# Calculated band gap, ionisation energy and electron affinity of films with (11-20) faces

The band gap, ionisation energy and electron affinity of 13 films with (11-20) faces were computed at the r2SCAN+rVV10 level with VASP 6.6.1. The table below gives the results. The crystal structures had been relaxed with PBE before these calculations.

| crystal | crystal structure | film | band gap (eV) | ionisation energy (eV) | electron affinity (eV) |
|---|---|---|---|---|---|
| Zn4TeSe2S(11-20) | P3m1 | 10.2 Å | 2.0 | 5.6 | 3.6 |
| Al4InAs2P3(11-20) | R3m | 6.0 Å | 0.7 | 5.7 | 5.0 |
| GaP(11-20) | – | 8 Å, P at the surface | 2.0 | 5.8 | 3.8 |
| Mg2BeCd2Te5(11-20) | R3m | 4.5 Å | 2.9 | 6.0 | 3.1 |
| AlGaAsN(11-20) | R3m | 5.3 Å | 0.8 | 5.1 | 4.2 |
| CsBiF6(11-20) | R-3 | 4.1 Å | 3.7 | 9.9 | 6.2 |
| AlGa2N3(11-20) | P3m1 | 6.4 Å | 2.1 | 6.0 | 3.9 |
| Pb2SeS(11-20) | R-3m | 8.6 Å | 1.5 | 4.9 | 3.4 |
| MgZnTe2(11-20) | P3m1 | 11.2 Å | 2.5 | 5.8 | 3.3 |
| Ca3Se2S(11-20) | P-6m2 | 10.2 Å | 2.5 | 4.9 | 2.3 |
| GaAlSb2(11-20) | P3m1 | 8.8 Å | 1.2 | 5.2 | 4.0 |
| MgZrN2(11-20) | R-3m | 4.8 Å | 0.2 | 3.6 | 3.4 |
| GaAlN2(11-20) | P3m1 | 6.3 Å | 2.5 | 6.1 | 3.6 |

The ionisation energy mostly rose with the band gap across the table. Against this, Ca3Se2S(11-20) had a larger band gap than Al4InAs2P3(11-20) (2.5 eV and 0.7 eV), while its ionisation energy was lower (4.9 eV and 5.7 eV). Across the table, the band gap ranged from 0.2 eV for MgZrN2(11-20) to 3.7 eV for CsBiF6(11-20).